This table covers lattice parameter a and density for 15 crystals with the half-Heusler structure that contain silicon. The numbers come from calculations. They were run in MACE 0.3.16 with MACE-MPA-0. The mean atomic mass is not a calculated result. It follows from the formula.

| crystal | a (Å) | density (g/cm³) | mean atomic mass (u) |
|---|---|---|---|
| MnCoSi | 5.452 | 5.819 | 47 |
| NiIrSi | 5.560 | 10.783 | 93 |
| NbNiSi | 5.655 | 6.600 | 60 |
| NiSiAs | 5.697 | 5.808 | 54 |
| VCoSi | 5.471 | 5.596 | 46 |
| TaNiSi | 5.635 | 9.939 | 89 |
| ScAuSi | 6.164 | 7.657 | 90 |
| VRuSi | 5.759 | 6.264 | 60 |
| TiMoSi | 5.915 | 5.519 | 57 |
| NiSiGe | 5.624 | 5.951 | 53 |
| VNiSi | 5.481 | 5.557 | 46 |
| NiMoSi | 5.593 | 6.937 | 61 |
| NiSiC | 4.999 | 5.252 | 33 |
| HfPtSi | 6.088 | 11.826 | 134 |
| LiTbSi | 6.261 | 5.249 | 65 |

The top value of the density belongs to HfPtSi: 11.826 g/cm³. The bottom value belongs to LiTbSi: 5.249 g/cm³. There is a trend here. Where the mean atomic mass is higher, the density is mostly higher as well. LiTbSi and MnCoSi break this trend. LiTbSi has the higher mean atomic mass of the two, 65 u against 47 u. Yet its density is lower: 5.249 g/cm³ against 5.819 g/cm³. Density depends on two things: mean atomic mass and volume per atom. LiTbSi wins on mass, since its atoms are heavier. It loses on volume, at 20.45 Å³ against 13.50 Å³ for MnCoSi. The volume wins, so LiTbSi is less dense. Here the density grows steadily: VNiSi 5.557 g/cm³, NbNiSi 6.600 g/cm³, TaNiSi 9.939 g/cm³. The only change is one element, going down its group.